# Elastic constant C12 and longitudinal speed of sound of crystals of space group Pm-3m

Here are 14 crystals of space group Pm-3m, each with its elastic constant C12 and longitudinal speed of sound. The numbers come from calculations with SevenNet-0, run in SevenNet 0.13.0.

```
crystal   C12 (GPa)  longitudinal speed of sound (km/s)
As             -5.0                                 4.8
Li3IrN          5.8                                 3.1
Bi              9.4                                 2.7
SrSn3Te4        9.4                                 3.3
Ca3SnSe        18.7                                 4.9
In8Ag3Au       38.5                                 2.6
Mg3GaN         48.0                                 5.1
Sc3AlN4       132.3                                 9.5
Ti3TaC4       135.6                                 7.9
ZnCo3C        145.6                                 6.2
Cr3GaN        150.6                                 6.4
ScGa3N4       158.2                                 7.9
HfTa3C4       169.0                                 6.0
Nb3VC4        192.6                                 8.2
```

As a rule, the longitudinal speed of sound is higher where the elastic constant C12 is higher. HfTa3C4 and Sc3AlN4 go against this tendency. HfTa3C4 has the higher elastic constant C12, 169.0 GPa against 132.3 GPa. Yet its longitudinal speed of sound is lower, 6.0 km/s against 9.5 km/s.